Calculated Debye temperature, elastic constant C33 and elastic constant C44 of crystals of three elements

Listed here are the Debye temperature, elastic constant C33 and elastic constant C44 of 7 crystals of three elements, each value calculated with PET-OMAD-S in UPET.

| crystal | elastic Debye temperature (K) | C33 (GPa) | C44 (GPa) |
|---|---|---|---|
| TaMoC2 (P-3m1) | 627.06 | 691.49 | 224 |
| Ta5NbC3 (P31m) | 381.10 | 404.00 | 85 |
| Hf3Si3N8 (P31c) | 343.59 | 279.46 | 34 |
| NiBiO3 (R3c) | 340.16 | 170.61 | 51 |
| LuCuS2 (P3m1) | 217.02 | 132.64 | 10 |
| Hg4Te3Se (R3m) | 125.04 | 68.00 | 10 |
| Li6ZnCu (P-6m2) | 292.11 | 54.66 | 9 |

Of the crystals listed, TaMoC2 has the highest elastic constant C33 (691.49 GPa) and Li6ZnCu the lowest elastic constant C33 (54.66 GPa). Where the elastic constant C44 is higher, the elastic constant C33 tends to be higher too. The tendency does not hold for NiBiO3 and Hf3Si3N8. The elastic constant C44 of NiBiO3 is higher (51 GPa against 34 GPa), but its elastic constant C33 (170.61 GPa) is lower than that of Hf3Si3N8 (279.46 GPa).